**Density, volume per atom and band gap for a set of crystals of space group P4/mmm that contain oxygen**

This table holds calculated density, volume per atom and band gap for 10 crystals of space group P4/mmm that contain oxygen. The method is optB88-vdW, the program SIESTA 5.4.2.

```
crystal    density (g/cm³)  volume per atom (Å³)  band gap (eV)
K2TaNbO6             5.750                  12.9            1.5
BaTi2PbO6            6.990                  12.7            1.8
SrZnO2               5.419                  14.2            0.0
SrZrCo2O6            6.292                  10.4            0.0
Rb2TaNbO6            6.722                  13.4            1.4
Mg2ZnCdO4            5.471                  11.0            0.3
ReTcO6               5.862                  13.5            0.0
Na2TaNbO6            5.517                  12.5            1.6
SrHf2PbO6            8.698                  14.3            3.1
Li4SO                1.741                  12.1            2.8
```

The series Na2TaNbO6 1.6 eV, K2TaNbO6 1.5 eV, Rb2TaNbO6 1.4 eV replaces one element by the next in its group, and each step lowers the band gap. Across this table, density and band gap are not clearly related.